The substitution energy, distance to the site's neighbours and change in volume per atom given here for 7 point defects in crystals that contain nitrogen are computed values. They come from PET-OMat-S+D3(BJ) calculations carried out with UPET 0.3.1.

| crystal | crystal structure | defect | substitution energy (eV) | mean distance to neighbours (Å) | change in volume (%) |
|---|---|---|---|---|---|
| Al2GaN3 | Cm | Hg-doped, cell of 36 atoms | 6.69 | 2.22 | 3.16 |
| Si3N4 | P31c | Ce-doped, cell of 28 atoms | 2.57 | 2.15 | 6.38 |
| GaIn2N3 | P3m1 | Sn-doped, cell of 36 atoms | 0.99 | 2.14 | 1.63 |
| BeSiN2 | Pna2_1 | Se-doped, cell of 64 atoms | 4.79 | 2.12 | 2.29 |
| Ge2SiN4 | P1 | In-doped, cell of 28 atoms | 2.61 | 2.06 | 3.01 |
| SiGe3N4O2 | P1 | C-doped, cell of 30 atoms | 3.09 | 1.84 | 0.97 |
| Ba3SrH6Se12N2 | P-6 | P-doped, cell of 24 atoms | 0.72 | 1.64 | −0.40 |

- Crystals with a larger distance to the site's neighbours tend to have a larger change in volume per atom. The trend is not strict.
- The trend does not hold for Sn-doped GaIn2N3 and In-doped Ge2SiN4. Sn-doped GaIn2N3 has a larger distance to the site's neighbours than In-doped Ge2SiN4 (2.14 Å and 2.06 Å). Its change in volume per atom of 1.63 % is still smaller than the 3.01 % of In-doped Ge2SiN4.
- Compare Ce-doped Si3N4 and Sn-doped GaIn2N3. Their distances to the site's neighbours are 2.15 Å and 2.14 Å, nearly equal. Their changes in volume per atom are 6.38 % and 1.63 %, clearly different.

The defects considered here carry no charge. Atoms removed or added are exchanged with the pure elements.